This table covers 12 crystals that contain sodium. It shows band gap and volume per atom. These were computed with r2SCAN, using VASP. The mean atomic mass is not a calculated result. It follows from the formula.

```
crystal,band gap (eV),volume per atom (Å³),mean atomic mass (u)
NaLi3C2O6 (C2/m),5.052,10.11,13.65
Na2CrO4 (Cmcm),2.888,13.55,23.14
Na2NiF6 (Fm-3m),2.206,11.53,24.30
NaSi2 (P4_132),0.000,21.49,26.39
Na3BiO4 (P2/c),1.607,12.92,42.74
NaLaZr2O6 (Pmma),4.145,13.56,44.03
Na5LiSb2 (P4/mmm),1.045,25.10,45.68
NaLaO2 (R-3m),4.678,15.96,48.47
NaBr (rock salt),5.010,26.19,51.45
NaSc2AgSe4 (P4/mmm),0.000,21.44,67.08
CsNaSe (half-Heusler),1.965,40.68,78.29
KNaPb7 (P3m1),0.000,34.39,168.05
```

CsNaSe has the largest volume per atom, at 40.68 Å³. NaLi3C2O6 has the smallest, at 10.11 Å³. As a rule, a larger volume per atom comes with a higher mean atomic mass. The rule is not strict. Compare NaSi2 with NaLaZr2O6. NaSi2 has the larger volume per atom: 21.49 Å³ against 13.56 Å³. Its mean atomic mass is lower, though: 26.39 u against 44.03 u.